Films that contain phosphorus compared by electron affinity, minimum direct gap and ionisation energy

Computed with LAK (VASP 6.6.1): electron affinity, minimum direct gap and ionisation energy for 6 films that contain phosphorus. The structures were relaxed with PBE beforehand.

```
crystal          crystal structure    film  electron affinity (eV)  minimum direct gap (eV)  ionisation energy (eV)
AlInP2(11-20)                  R3m   4.1 Å                     3.5                     2.64                    6.10
AlGaInP3(11-20)               P3m1   8.0 Å                     3.9                     2.12                    5.86
GaP(110)               zinc blende   9.7 Å                     4.1                     2.20                    5.75
InP(110)               zinc blende  10.5 Å                     3.9                     1.67                    5.59
LiMgP(10-10)                 P-62m  17.0 Å                     3.0                     1.35                    4.02
K4ZnP2(11-20)                 R-3m   8.5 Å                     2.4                     0.52                    2.91
```

Crystals with a higher ionisation energy mostly have a larger minimum direct gap too. An exception: AlGaInP3(11-20) has a higher ionisation energy than GaP(110) (5.86 eV, 5.75 eV), and still its minimum direct gap is smaller (2.12 eV, 2.20 eV).